Table of crystals of four elements with volume per atom and minimum direct gap

We calculated the volume per atom and minimum direct gap of 7 crystals of four elements. The method was r2SCAN+rVV10. The calculations ran in the unnamed code.

<table>
<tr><th>crystal</th><th>volume per atom (Å³)</th><th>minimum direct gap (eV)</th></tr>
<tr><td>CaHf2PbO6 (P4/mmm)</td><td>13.736</td><td>3.51</td></tr>
<tr><td>Hf3SnPb2O9 (P-3m1)</td><td>13.977</td><td>2.54</td></tr>
<tr><td>Zn4TeSe2S (P3m1)</td><td>23.019</td><td>0.88</td></tr>
<tr><td>WMoTe2Se2 (P3m1)</td><td>23.056</td><td>0.56</td></tr>
<tr><td>PtIClO8 (R3)</td><td>14.257</td><td>0.52</td></tr>
<tr><td>Ta2NiP3F3 (Cm)</td><td>16.090</td><td>0.45</td></tr>
<tr><td>SbAs3Te3Se3 (Pm)</td><td>27.415</td><td>0.26</td></tr>
</table>

Crystals with a larger minimum direct gap mostly have a smaller volume per atom. The tendency does not hold for Zn4TeSe2S and PtIClO8. The minimum direct gap of Zn4TeSe2S is 0.88 eV, that of PtIClO8 is 0.52 eV. The volume per atom of Zn4TeSe2S is 23.019 Å³, that of PtIClO8 is 14.257 Å³, so it is larger for Zn4TeSe2S. WMoTe2Se2 and Ta2NiP3F3 are another exception. WMoTe2Se2 has the larger minimum direct gap, with 0.56 eV against 0.45 eV. Yet its volume per atom of 23.056 Å³ is larger than that of Ta2NiP3F3, which is 16.090 Å³. CaHf2PbO6 has the largest minimum direct gap, with 3.51 eV. SbAs3Te3Se3 has the smallest, with 0.26 eV. Split the table into two groups. The 3 crystals that contain oxygen have a mean minimum direct gap of 2.19 eV. The rest have a mean of 0.54 eV. These calculations do not settle whether each crystal can be made. Several may exist only on paper.